Here are 15 crystals of space group P4/mmm, each with its Debye temperature, Young's modulus, Poisson's ratio and product of resistivity and mean free path as calculated with r2SCAN in the unnamed plane-wave code.

```
crystal,elastic Debye temperature (K),Young's modulus (GPa),Poisson's ratio,resistivity × mean free path (×10⁻¹⁶ Ω m²)
NiAgRu2,372.9,214.0,0.344,5.7
TaNb2Ru3,311.4,175.2,0.382,7.9
Cu2AgRh,292.4,123.2,0.379,8.2
TaAlCo2,447.8,273.2,0.292,8.6
NiCu2Ag,328.7,136.7,0.354,9.2
TiNbC2,872.0,523.4,0.199,9.7
NbW3,363.7,328.9,0.305,9.8
ZnPt,299.9,192.7,0.338,10.8
TaAl2Rh,394.3,208.4,0.311,11.2
NbAl2Ir,391.0,206.4,0.321,11.4
ZrTaAl2,386.4,180.1,0.279,11.8
Al2CuIr,427.9,233.2,0.289,13.1
TaAl2Ru3,477.9,325.5,0.271,14.2
VWSi4,693.2,425.7,0.162,19.2
TaWGe4,460.6,338.3,0.180,20.0
```

Ordering the crystals by rising product of resistivity and mean free path puts them roughly in order of falling Poisson's ratio. The tendency does not hold for ZnPt and TaAlCo2. With 10.8 ×10⁻¹⁶ Ω m², ZnPt has a larger product of resistivity and mean free path than TaAlCo2 (8.6 ×10⁻¹⁶ Ω m²), while its Poisson's ratio, 0.338, is higher than that of TaAlCo2 (0.292). The product of resistivity and mean free path of TiNbC2 (9.7 ×10⁻¹⁶ Ω m²) is close to that of NbW3 (9.8 ×10⁻¹⁶ Ω m²). Their Poisson's ratio, however, differs clearly, at 0.199 against 0.305. The product of resistivity and mean free path is largest for TaWGe4 (20.0 ×10⁻¹⁶ Ω m²) and smallest for NiAgRu2 (5.7 ×10⁻¹⁶ Ω m²). In the table, 3 crystals contain tungsten. Their mean product of resistivity and mean free path is 16.3 ×10⁻¹⁶ Ω m², compared with 10.2 ×10⁻¹⁶ Ω m² for the rest.